**Worked example: substitution energy and density of states near the Fermi level of zirconium-doped crystals**

In this exercise we look at 11 zirconium-doped crystals. For each one, the substitution energy and density of states near the Fermi level were calculated with r2SCAN, using GPAW.

\begin{tabular}{lrrrr}
\hline
crystal & crystal structure & defect & substitution energy (eV) & DOS within 0.4 eV of the Fermi level (states/eV per atom) \\
\hline
HfTa2C3 & Immm & Zr-doped, cell of 30 atoms & -0.764 & 0.26 \\
TaWMoP3 & P3m1 & Zr-doped, cell of 24 atoms & -0.744 & 0.38 \\
NaCu2 & cubic Laves & Zr-doped, cell of 24 atoms & -0.247 & 0.36 \\
Ti7Nb3Si6 & P-62m & Zr-doped, cell of 32 atoms & -0.243 & 0.72 \\
TaSi2 & P6\_422 & Zr-doped, cell of 27 atoms & -0.190 & 0.27 \\
Ti4Nb3Al9 & P4/mmm & Zr-doped, cell of 32 atoms & -0.126 & 0.57 \\
WMo2 & CdI2 type & Zr-doped, cell of 27 atoms & -0.118 & 0.54 \\
NbSi2 & P6\_422 & Zr-doped, cell of 27 atoms & 0.110 & 0.29 \\
HfRh3 & Cu3Au type & Zr-doped, cell of 32 atoms & 0.118 & 0.80 \\
TiMo & CsCl type & Zr-doped, cell of 32 atoms & 0.333 & 1.48 \\
TaNbCo6 & Fm-3m & Zr-doped, cell of 32 atoms & 0.381 & 0.85 \\
\hline
\end{tabular}

Of all the crystals listed, Zr-doped TiMo has the highest density of states near the Fermi level, 1.48 states/eV per atom, while Zr-doped HfTa2C3 has the lowest, 0.26 states/eV per atom. There is a clear tendency here: where the substitution energy is higher, the density of states near the Fermi level is usually higher too.

An exception appears with Zr-doped NbSi2 and Zr-doped Ti7Nb3Si6. Although Zr-doped NbSi2 has the higher substitution energy (0.110 eV against -0.243 eV), its density of states near the Fermi level of 0.29 states/eV per atom is lower than the 0.72 states/eV per atom of Zr-doped Ti7Nb3Si6. The 3 crystals that contain titanium have a mean density of states near the Fermi level of 0.92 states/eV per atom. For the others, the mean is 0.47 states/eV per atom.

These are neutral defects, and the energies count atoms as exchanged with the pure elements.